### A computational survey of effective hole mass, Young's modulus and density in crystals that contain aluminium

The following table summarizes calculated effective hole mass, Young's modulus and density for 6 crystals that contain aluminium. The calculations employed PBEsol as implemented in the unnamed code.

```
crystal     structure  hole mass (mₑ)  Young's modulus (GPa)  density (g/cm³)
Sc3Al2InN6       C2/m           0.293                  364.0            5.082
Al3InB2P6          Cm           0.380                  137.5            3.142
AlInBP3            Cm           0.275                  135.9            3.694
Al2Ga4P3N3       C222           0.493                  173.9            4.307
AlGa2N3        Cmc2_1           0.532                  278.7            5.213
Na2Al3AgO6       C2/m           1.064                  182.0            4.632
```

Among the crystals considered, AlGa2N3 has the highest density (5.213 g/cm³), while Al3InB2P6 has the lowest (3.142 g/cm³). A higher Young's modulus is, for the most part, accompanied by a higher density.

One departure from the trend concerns Sc3Al2InN6 and AlGa2N3: the Young's modulus of Sc3Al2InN6 is higher (364.0 GPa versus 278.7 GPa), yet its density (5.082 g/cm³) is lower than that of AlGa2N3 (5.213 g/cm³). For the 3 entries that contain phosphorus, the mean density amounts to 3.714 g/cm³, as against 4.976 g/cm³ for the rest.